# Calculated band gap and effective electron mass of crystals that contain oxygen

This table holds calculated band gap and effective electron mass for 11 crystals that contain oxygen. The calculations used SCAN and were run in VASP. Relaxation of the structures was done earlier with r2SCAN, not with the method used here.

<table>
<tr><th>crystal</th><th>band gap (eV)</th><th>electron mass (mₑ)</th></tr>
<tr><td>Ca4BiAsO (Cmcm)</td><td>1.25</td><td>0.3</td></tr>
<tr><td>KBe2BBr2O3 (R32)</td><td>5.41</td><td>0.4</td></tr>
<tr><td>KYHf2O6 (Amm2)</td><td>4.50</td><td>1.0</td></tr>
<tr><td>Ca2HfO4 (Pbam)</td><td>4.30</td><td>0.7</td></tr>
<tr><td>K3TaO8 (I-42m)</td><td>3.78</td><td>1.5</td></tr>
<tr><td>Cu2PbO2 (C2/c)</td><td>0.77</td><td>0.4</td></tr>
<tr><td>Ca8BiAs3O2 (Amm2)</td><td>1.48</td><td>0.3</td></tr>
<tr><td>Sc2Si2O7 (Fd-3m)</td><td>4.33</td><td>1.8</td></tr>
<tr><td>Ta3NbO10 (Pmm2)</td><td>2.19</td><td>0.6</td></tr>
<tr><td>Hf3SnO8 (Cmmm)</td><td>2.64</td><td>0.7</td></tr>
<tr><td>Sb2O5 (P2_1/c)</td><td>0.89</td><td>0.2</td></tr>
</table>

KBe2BBr2O3 has the largest band gap in the table, at 5.41 eV. Cu2PbO2 has the smallest, at 0.77 eV. In most cases, the crystal with the larger band gap also has the larger effective electron mass. An exception: KBe2BBr2O3 has a larger band gap than K3TaO8 (5.41 eV against 3.78 eV), yet its effective electron mass of 0.4 mₑ is smaller than the 1.5 mₑ of K3TaO8. With 4.30 eV and 4.33 eV, the band gaps of Ca2HfO4 and Sc2Si2O7 nearly match. Their effective electron masses, 0.7 mₑ and 1.8 mₑ, do not.